Listed below are 12 crystals that contain antimony with their elastic constant C12 and shear modulus, all calculated with PET-OMAD-S in UPET.

```
crystal        structure  C12 (GPa)  shear modulus (GPa)
Mg3Cu3Sb4          P-43m      51.87                 7.22
CuAgPdSb            P3m1      90.32                12.39
Na3SbS3              R3c      20.64                16.03
RbSb2        cubic Laves      24.55                17.44
SiSb2               Pa-3      50.55                19.28
Ga3In4Sb7            R3m      28.48                22.39
SrHfSb2Te2          P4mm      67.86                24.66
Ga5Sb2As2P           R3m      34.53                33.01
Ga7SbAs6             R3m      34.98                35.64
MgCuSb      half-Heusler      50.00                36.76
TiRhSb      half-Heusler     103.72                51.86
ScNiSb      half-Heusler      63.73                62.88
```

ScNiSb has the highest shear modulus in the table, at 62.88 GPa, and Mg3Cu3Sb4 the lowest, at 7.22 GPa. Here, shear modulus and elastic constant C12 show no consistent connection.